## Data memo: ionisation energy, band gap and electron affinity of films that contain oxygen

Calculations with HSE06@PBE in GPAW 26.7.0 gave the ionisation energy, band gap and electron affinity shown below for 11 films that contain oxygen. The crystal structures were relaxed beforehand with a different method, PBE.

<table>
<tr><th>crystal</th><th>crystal structure</th><th>film</th><th>ionisation energy (eV)</th><th>band gap (eV)</th><th>electron affinity (eV)</th></tr>
<tr><td>AlAgO2(11-20)</td><td>R-3m</td><td>5.8 Å</td><td>6.426</td><td>2.8</td><td>3.7</td></tr>
<tr><td>HfO2(001)</td><td>rutile</td><td>8.1 Å</td><td>6.476</td><td>4.8</td><td>1.7</td></tr>
<tr><td>Ta2O5(010)</td><td>Pmmn</td><td>6.6 Å</td><td>6.843</td><td>3.7</td><td>3.1</td></tr>
<tr><td>HfSnO4(001)</td><td>P2/c</td><td>5.3 Å</td><td>7.264</td><td>3.7</td><td>3.5</td></tr>
<tr><td>PbCO3(001)</td><td>Pnma</td><td>8.6 Å</td><td>7.288</td><td>5.0</td><td>2.3</td></tr>
<tr><td>ZnO(110)</td><td>zinc blende</td><td>11.5 Å</td><td>7.477</td><td>2.6</td><td>4.9</td></tr>
<tr><td>MgZnO2(010)</td><td>Pmc2_1</td><td>11.4 Å</td><td>7.775</td><td>3.7</td><td>4.0</td></tr>
<tr><td>LiBiO3(11-20)</td><td>R-3c</td><td>10.9 Å</td><td>8.702</td><td>1.1</td><td>7.6</td></tr>
<tr><td>ZrGeO4(010)</td><td>Cmmm</td><td>13.5 Å</td><td>8.706</td><td>3.0</td><td>5.7</td></tr>
<tr><td>GeSnO4(001)</td><td>I4_1/a</td><td>10.9 Å</td><td>9.238</td><td>2.6</td><td>6.6</td></tr>
<tr><td>SiGeO4(100)</td><td>Cmmm</td><td>15.3 Å</td><td>9.365</td><td>4.4</td><td>5.0</td></tr>
</table>

Crystals with a larger band gap mostly have a smaller electron affinity. The tendency does not hold for SiGeO4(100) and AlAgO2(11-20). Although SiGeO4(100) has the larger band gap, 4.4 eV against 2.8 eV, its electron affinity of 5.0 eV is larger than the 3.7 eV of AlAgO2(11-20). PbCO3(001) has the largest band gap in the table, 5.0 eV, and LiBiO3(11-20) the smallest, 1.1 eV.